**Computed change in volume per atom, distance to the site's neighbours and maximum gap near the Fermi level across point defects in crystals that contain mercury**

The table below lists the calculated change in volume per atom, distance to the site's neighbours and maximum gap near the Fermi level of 8 point defects in crystals that contain mercury. All values were obtained with PBE in VASP 6.6.1.

```
crystal	crystal structure	defect	change in volume (%)	mean distance to neighbours (Å)	max. gap near the Fermi level (eV)
CsHgF3	cubic perovskite	Ca-doped, cell of 35 atoms	-0.851	2.276	1.21
Zn3HgS4	P3m1	6.25% Br, +0.75% biaxial strain in the (0001) plane	2.621	2.857	0.55
HgTe	P3_221	Ag-doped, cell of 24 atoms	-3.929	2.759	0.33
Zn2Cd2HgS5	R3m	Se-doped, cell of 30 atoms	0.939	2.570	0.64
Zn3HgSeS3	P3m1	Li-doped, cell of 32 atoms	-2.657	2.441	0.65
ZnHgS2	Cm	Mg-doped, cell of 36 atoms	-0.784	2.504	0.72
MgHgS2	R3m	Cl-doped, cell of 28 atoms	2.923	2.868	0.55
Na2HgO2	I4/mmm	Cd-doped, cell of 25 atoms	0.394	2.357	1.12
```

There is a general tendency for the maximum gap near the Fermi level to be smaller in crystals whose distance to the site's neighbours is larger. Not every pair follows the rule. For Cl-doped MgHgS2 the distance to the site's neighbours is 2.868 Å and for Ag-doped HgTe it is 2.759 Å, yet the maximum gap near the Fermi level of Cl-doped MgHgS2 (0.55 eV) is larger than that of Ag-doped HgTe (0.33 eV). Of all entries, Ag-doped HgTe shows the smallest maximum gap near the Fermi level, 0.33 eV, and Ca-doped CsHgF3 the largest, 1.21 eV.